# Calculated density and mean nearest-neighbour distance of crystals of three elements

Listed below are 16 crystals of three elements together with their density and mean nearest-neighbour distance, as calculated with PBE in VASP. Unlike the other columns, the mean atomic mass is not calculated but read off from the formula.

| crystal | density (g/cm³) | mean nearest-neighbour distance (Å) | mean atomic mass (u) |
|---|---|---|---|
| Sc2AlRu (P4/mmm) | 5.070 | 2.853 | 54 |
| GaPt6Sn (P4/mmm) | 17.616 | 2.791 | 170 |
| Hg2TeS (P3m1) | 7.301 | 2.671 | 140 |
| GaCu6Pt (P4/mmm) | 10.433 | 2.610 | 81 |
| DyFe2Ge2 (I4/mmm) | 8.582 | 2.501 | 84 |
| Fe6Co5Ni (Cmmm) | 8.293 | 2.457 | 57 |
| Fe3Bi3S8 (R-3m) | 5.394 | 2.447 | 75 |
| Ni2Mo3Si10 (I4/mmm) | 5.180 | 2.413 | 46 |
| MgZn7S8 (P3m1) | 3.729 | 2.363 | 46 |
| TiTa3B4 (Pm-3m) | 10.942 | 2.291 | 79 |
| Ba2SnO4 (I4/mmm) | 6.335 | 2.263 | 65 |
| Ni3Se2S (Cmcm) | 5.800 | 2.234 | 61 |
| Mn2Ni3O5 (R-3m) | 6.080 | 2.114 | 37 |
| GeSn3O8 (P2/m) | 6.483 | 2.012 | 46 |
| ZnCuH3 (cubic perovskite) | 5.002 | 1.909 | 26 |
| Al3GaO6 (Cm) | 4.083 | 1.812 | 25 |

As a rule, crystals with a higher mean atomic mass also tend to have a larger mean nearest-neighbour distance, though the tendency is not strict. The tendency breaks down for TiTa3B4 and Sc2AlRu: TiTa3B4 has the higher mean atomic mass of the two (79 u against 54 u), yet its mean nearest-neighbour distance (2.291 Å) is smaller than that of Sc2AlRu (2.853 Å). In this set, no crystal exceeds Sc2AlRu in mean nearest-neighbour distance (2.853 Å), and none falls below Al3GaO6 (1.812 Å).